Calculated defect formation energy and gap between filled and empty levels of point defects in crystals that contain silicon

For 8 point defects in crystals that contain silicon, we report the defect formation energy and gap between filled and empty levels as obtained from calculations with PBEsol, run in VASP.

| crystal | crystal structure | defect | defect formation energy (eV) | gap between filled and empty levels (eV) |
|---|---|---|---|---|
| NbInSi2O8 | I-4m2 | O vacancy (3-fold site), cell of 35 atoms | 5.03 | 1.839 |
| SiGe4Sn | Cm | Sn-on-Ge antisite (site 8 of 8), cell of 36 atoms | 0.13 | 0.000 |
| Zn4SiSnO8 | I-4 | O vacancy (next to 1 Si), cell of 27 atoms | 5.02 | 1.846 |
| TiSiO4 | F-43m | O vacancy, cell of 23 atoms | 5.80 | 2.513 |
| Zr2SiGeO8 | P-4m2 | O vacancy (next to 1 Ge and 1 Zr), cell of 23 atoms | 4.24 | 3.726 |
| Si2Ge2SnC | P3m1 | Si-on-Ge antisite (next to 4 Si), cell of 24 atoms | -0.04 | 0.000 |
| Si4Ge7Sn | P3m1 | Ge vacancy (site 2 of 7), cell of 35 atoms | 0.71 | 0.000 |
| Al2SiO5 | P-1 | Al-on-Si antisite (site 1 of 2), cell of 32 atoms | 2.43 | 0.000 |

Across the table, crystals with a larger gap between filled and empty levels tend to have a higher defect formation energy as well, although the trend is not strict. An example that runs the other way is the O vacancy in Zr2SiGeO8, whose gap between filled and empty levels of 3.726 eV is larger than the 1.839 eV of the O vacancy in NbInSi2O8, while its defect formation energy, 4.24 eV, is lower than the 5.03 eV found for the O vacancy in NbInSi2O8. The 5 crystals that contain oxygen have a mean gap between filled and empty levels of 1.985 eV, compared with 0.000 eV for the rest. Every defect is treated as neutral, and its energy is given for the exchange of atoms with the pure elements.